For 7 crystals of the CsCl type, the table gives band gaps. Everything in it was computed with r2SCAN in Quantum ESPRESSO. Before these calculations, the structures had been relaxed with PBEsol, which is another method. Mean atomic mass is just worked out from the formula, so it isn't a computed result like the other columns.

| crystal | band gap (eV) | mean atomic mass (u) |
|---|---|---|
| CsBr | 5.27 | 106.4 |
| RbBr | 4.81 | 82.7 |
| KBr | 4.75 | 59.5 |
| LiBr | 3.90 | 43.4 |
| NaBr | 3.77 | 51.4 |
| TiZn | 0.00 | 56.6 |
| NiSi | 0.00 | 43.4 |

Going down the group in LiBr 3.90 eV, NaBr 3.77 eV, KBr 4.75 eV, RbBr 4.81 eV, CsBr 5.27 eV, the band gap doesn't follow one direction all the way. There is a general tendency for the mean atomic mass to be higher where the band gap is larger, with some exceptions. One exception is LiBr compared with TiZn: the band gap of LiBr is larger (3.90 eV against 0.00 eV), but its mean atomic mass is lower, at 43.4 u against 56.6 u.